We report the density of states near the Fermi level, change in volume per atom and distance to the site's neighbours of 8 point defects in crystals that contain selenium. The values were obtained from PBE+D3(BJ) calculations in VASP.

```
crystal    crystal structure                      defect  DOS within 0.4 eV of the Fermi level (states/eV per atom)  change in volume (%)  mean distance to neighbours (Å)
PtSnSe4                P-3m1   P-doped, cell of 24 atoms                                                      0.254                 -2.12                            2.401
NbWSe2S2                  Pm                    12.5% As                                                      0.485                 -0.98                            2.560
VMoSe4                 P-6m2  Cr-doped, cell of 24 atoms                                                      0.303                 -0.95                            2.452
TiPt2Se6               P-3m1  As-doped, cell of 36 atoms                                                      0.321                 -0.46                            2.492
ZrTaSe4                 C2/c                    16.7% Al                                                      0.366                 -0.20                            2.554
HfTi4Se10              P-3m1                      10% Sb                                                      0.352                  0.73                            2.893
TaTeSe                   R3m                      25% Bi                                                      0.705                  1.49                            2.921
NbMoSe4                P-6m2                      25% Bi                                                      0.659                  4.52                            2.982
```

A larger distance to the site's neighbours generally goes with a higher density of states near the Fermi level, although not in every case. HfTi4Se10 with 10% Sb and NbWSe2S2 with 12.5% As run against this tendency. HfTi4Se10 with 10% Sb has the larger distance to the site's neighbours of the two (2.893 Å against 2.560 Å), yet its density of states near the Fermi level is lower (0.352 states/eV per atom against 0.485 states/eV per atom). The density of states near the Fermi level is highest for TaTeSe with 25% Bi and lowest for P-doped PtSnSe4.